The elastic constant C44, Poisson's ratio and elastic constant C11 of crystals that contain magnesium as calculated

The table below lists 13 crystals that contain magnesium together with their elastic constant C44, Poisson's ratio and elastic constant C11, all of which were calculated with MACE-MPA-0 in MACE 0.3.16.

```json
[
  {"crystal": "Mg2Cd2SeS3", "structure": "P3m1", "C44 (GPa)": 14, "Poisson's ratio": 0.355, "C11 (GPa)": 72.2},
  {"crystal": "MgSe", "structure": "wurtzite", "C44 (GPa)": 17, "Poisson's ratio": 0.335, "C11 (GPa)": 73.5},
  {"crystal": "MgHgS2", "structure": "R3m", "C44 (GPa)": 14, "Poisson's ratio": 0.357, "C11 (GPa)": 83.8},
  {"crystal": "MgP2O6", "structure": "P4_2/mnm", "C44 (GPa)": 165, "Poisson's ratio": 0.215, "C11 (GPa)": 328.5},
  {"crystal": "MgAl4CdO8", "structure": "F-43m", "C44 (GPa)": 112, "Poisson's ratio": 0.314, "C11 (GPa)": 228.7},
  {"crystal": "Mg7Hf", "structure": "Fm-3m", "C44 (GPa)": 37, "Poisson's ratio": 0.295, "C11 (GPa)": 53.7},
  {"crystal": "YMg", "structure": "CsCl type", "C44 (GPa)": 43, "Poisson's ratio": 0.233, "C11 (GPa)": 62.9},
  {"crystal": "MgCo6Si6", "structure": "P6/mmm", "C44 (GPa)": 75, "Poisson's ratio": 0.282, "C11 (GPa)": 287.6},
  {"crystal": "LuMgHg2", "structure": "Heusler", "C44 (GPa)": 34, "Poisson's ratio": 0.311, "C11 (GPa)": 79.0},
  {"crystal": "MgZnCd2Sn4O12", "structure": "R3", "C44 (GPa)": 29, "Poisson's ratio": 0.346, "C11 (GPa)": 253.9},
  {"crystal": "Mg2InAgS4", "structure": "I-42m", "C44 (GPa)": 26, "Poisson's ratio": 0.365, "C11 (GPa)": 60.9},
  {"crystal": "MgSiSeC", "structure": "R3m", "C44 (GPa)": 5, "Poisson's ratio": 0.373, "C11 (GPa)": 72.3},
  {"crystal": "LaMg", "structure": "CsCl type", "C44 (GPa)": 35, "Poisson's ratio": 0.252, "C11 (GPa)": 54.1}
]
```

The table suggests that the elastic constant C44 runs against the Poisson's ratio, so that a higher Poisson's ratio generally goes along with a lower elastic constant C44. MgAl4CdO8 and LaMg run against this tendency. MgAl4CdO8 has the higher Poisson's ratio (0.314 against 0.252), while its elastic constant C44 of 112 GPa is higher than the 35 GPa of LaMg. A mean Poisson's ratio of 0.359 is found for the 3 crystals that contain sulfur, against 0.296 for all the rest. A close similarity in Poisson's ratio does not guarantee one in elastic constant C44. MgAl4CdO8 (0.314) and LuMgHg2 (0.311) are a case in point, with an elastic constant C44 of 112 GPa and 34 GPa.